For 8 crystals of space group Pmn2_1 I calculated Debye temperature, density and shear modulus with LDA. The runs were done in CP2K, and the results are in the table.

| crystal | elastic Debye temperature (K) | density (g/cm³) | shear modulus (GPa) |
|---|---|---|---|
| Ge7C | 397 | 5.71 | 59 |
| Al2AsP | 458 | 3.14 | 46 |
| Al2SbAs | 338 | 4.13 | 37 |
| GaAlSb2 | 278 | 5.03 | 33 |
| In2TeS | 194 | 6.03 | 19 |
| Cd2SeS | 204 | 5.38 | 17 |
| Cd2TeS | 190 | 5.59 | 17 |
| Cd2TeSe | 176 | 5.89 | 16 |

- In most cases, the crystal with the higher Debye temperature also has the higher shear modulus.
- Al2AsP goes against this: its Debye temperature is higher than that of Ge7C (458 K against 397 K), yet its shear modulus is lower (46 GPa against 59 GPa).
- For the 3 entries that contain tellurium, the average Debye temperature comes to 187 K, and for the remainder to 335 K.
- Of all entries, Al2AsP has the highest Debye temperature, at 458 K. Cd2TeSe has the lowest, at 176 K.